**Young's modulus, Poisson's ratio and bulk modulus for crystals that contain gallium**

Given below: Young's modulus, Poisson's ratio and bulk modulus of 9 crystals that contain gallium. All values were calculated with PET-OMat-S, using UPET.

| crystal | Young's modulus (GPa) | Poisson's ratio | bulk modulus (GPa) |
|---|---|---|---|
| Ga3In4Sb7 (R3m) | 50.5 | 0.28 | 38 |
| GaCuTeS (Pm) | 19.3 | 0.35 | 21 |
| HfNbGa4 (Pmmm) | 133.2 | 0.28 | 103 |
| Ga2Cu2Se3S (C2) | 76.0 | 0.30 | 63 |
| GaBPN (Pmn2_1) | 279.0 | 0.19 | 151 |
| AlGaInN3 (P2_1) | 230.8 | 0.26 | 157 |
| Ga4Co6Ge3Sn (C2) | 135.7 | 0.32 | 127 |
| Ce2GaSb4As (Cmmm) | 48.8 | 0.36 | 58 |
| NaGaHg2Se3S (Cm) | 32.5 | 0.35 | 37 |

The bulk modulus is highest for AlGaInN3 (157 GPa) and lowest for GaCuTeS (21 GPa). The Young's modulus tends to be higher where the bulk modulus is higher. An exception: the bulk modulus of AlGaInN3 is higher than that of GaBPN (157 GPa against 151 GPa), but its Young's modulus is lower (230.8 GPa against 279.0 GPa). The 3 crystals that contain sulfur have a mean bulk modulus of 40 GPa, the others one of 106 GPa.